# Density of states near the Fermi level and work function of films that contain yttrium

For 9 films that contain yttrium, the table gives the density of states near the Fermi level and work function, as calculated with PBE in CP2K. Structures: relaxed with PBEsol before these calculations.

```json
[
  {"crystal": "Y5Mn5Al3Ga2(100)", "crystal structure": "–", "film": "10 Å, Ga at the surface", "DOS within 0.2 eV of the Fermi level (states/eV per atom)": 0.93, "work function (eV)": 3.567},
  {"crystal": "Y5Mn5Al3Pb2(100)", "crystal structure": "–", "film": "10 Å, Pb at the surface", "DOS within 0.2 eV of the Fermi level (states/eV per atom)": 0.90, "work function (eV)": 3.593},
  {"crystal": "YSe(001)", "crystal structure": "rock salt", "film": "14.2 Å", "DOS within 0.2 eV of the Fermi level (states/eV per atom)": 0.44, "work function (eV)": 2.882},
  {"crystal": "YB2(11-20)", "crystal structure": "P6/mmm", "film": "11.5 Å", "DOS within 0.2 eV of the Fermi level (states/eV per atom)": 0.37, "work function (eV)": 2.908},
  {"crystal": "LuYS2(001)", "crystal structure": "–", "film": "11 Å, Y at the surface", "DOS within 0.2 eV of the Fermi level (states/eV per atom)": 0.47, "work function (eV)": 2.459},
  {"crystal": "YNi2Si2(100)", "crystal structure": "I4/mmm", "film": "7.9 Å", "DOS within 0.2 eV of the Fermi level (states/eV per atom)": 0.65, "work function (eV)": 4.347},
  {"crystal": "YTaSi2(010)", "crystal structure": "Pmc2_1", "film": "10.6 Å", "DOS within 0.2 eV of the Fermi level (states/eV per atom)": 0.58, "work function (eV)": 3.293},
  {"crystal": "NaYBi(001)", "crystal structure": "I4/mmm", "film": "8.3 Å", "DOS within 0.2 eV of the Fermi level (states/eV per atom)": 0.59, "work function (eV)": 3.117},
  {"crystal": "YMgRu(010)", "crystal structure": "Cmcm", "film": "4.5 Å", "DOS within 0.2 eV of the Fermi level (states/eV per atom)": 1.14, "work function (eV)": 3.445}
]
```

YMgRu(010) has the highest density of states near the Fermi level in the table, 1.14 states/eV per atom, and YB2(11-20) the lowest, 0.37 states/eV per atom. Crystals with a higher density of states near the Fermi level mostly have a larger work function as well. An exception: the density of states near the Fermi level of YMgRu(010) is higher than that of YNi2Si2(100) (1.14 states/eV per atom against 0.65 states/eV per atom), but its work function is smaller (3.445 eV against 4.347 eV). Another exception follows from the values. Density of states near the Fermi level: LuYS2(001) 0.47 states/eV per atom, YB2(11-20) 0.37 states/eV per atom. Work function: LuYS2(001) 2.459 eV, YB2(11-20) 2.908 eV. Thus LuYS2(001) has the higher density of states near the Fermi level of the two, while its work function is smaller.